# Overview of elastic constant C44, shear modulus and bulk modulus for crystals that contain lithium

For 11 crystals that contain lithium, the table lists elastic constant C44, shear modulus and bulk modulus. These are calculated values, obtained with PBEsol in VASP. The mean atomic mass follows from the formula alone and needs no calculation of this kind.

```
crystal       structure  C44 (GPa)  shear modulus (GPa)  bulk modulus (GPa)  mean atomic mass (u)
Li3NbO8           I-42m         16                29.52                  56                 20.14
LiBiH6              R-3         17                12.45                  20                 27.75
SrLi2GeS4         I-42m         25                24.78                  45                 37.80
CsLiNb2O6        P4/mmm         78               101.82                 186                 42.17
Li6I3N            P-3m1         20                17.81                  30                 43.63
Li3AuO            Pm-3m         44                36.57                  57                 46.76
LiAgSe     half-Heusler         22                19.08                  54                 64.59
LiMgPdSb          F-43m         60                26.89                  81                 64.86
KLiZnTe2          I-4m2          7                11.17                  23                 73.32
LiAlPtSn          F-43m         33                21.91                 109                 86.93
LiHfPd2         Heusler         37                12.01                 133                 99.57
```

Of all the crystals here, CsLiNb2O6 has the highest elastic constant C44 (78 GPa) and KLiZnTe2 the lowest (7 GPa). On the whole, crystals with a higher bulk modulus also have a higher elastic constant C44, though not without exceptions. Li3NbO8 has a higher bulk modulus than SrLi2GeS4 (56 GPa against 45 GPa), but its elastic constant C44, 16 GPa, is lower than that of SrLi2GeS4, 25 GPa.